Distance to the site's neighbours, change in volume per atom and maximum gap near the Fermi level calculated for point defects in crystals that contain silicon

Listed here are 8 point defects in crystals that contain silicon together with their distance to the site's neighbours, change in volume per atom and maximum gap near the Fermi level, which were obtained from r2SCAN calculations in VASP 6.6.1.

```
crystal,crystal structure,defect,mean distance to neighbours (Å),change in volume (%),max. gap near the Fermi level (eV)
Si7Sn,I-42m,"P-doped, cell of 32 atoms",2.35,-0.669,0.5
SiGe4,C2/m,16.7% Ga,2.42,0.465,0.5
TiSiC2,P3m1,"Al-doped, cell of 36 atoms",2.03,0.669,1.2
SiSn,P3m1,8.33% Al,2.64,0.773,0.5
SiC,P6_3mc,3.12% In,2.12,1.568,1.6
SiGe,Imm2,10% S,2.86,2.166,0.7
SiGe5N8,I-4,"In-doped, cell of 28 atoms",2.09,3.422,1.8
Sc2Si2O7,C2/m,25% Pb,2.32,4.017,3.0
```

In most cases, a larger change in volume per atom goes together with a larger maximum gap near the Fermi level. One deviation concerns SiSn with 8.33% Al and Al-doped TiSiC2, where the change in volume per atom is larger for SiSn with 8.33% Al (0.773 %, compared with 0.669 % for Al-doped TiSiC2) but the maximum gap near the Fermi level of SiSn with 8.33% Al (0.5 eV) is smaller than that of Al-doped TiSiC2 (1.2 eV).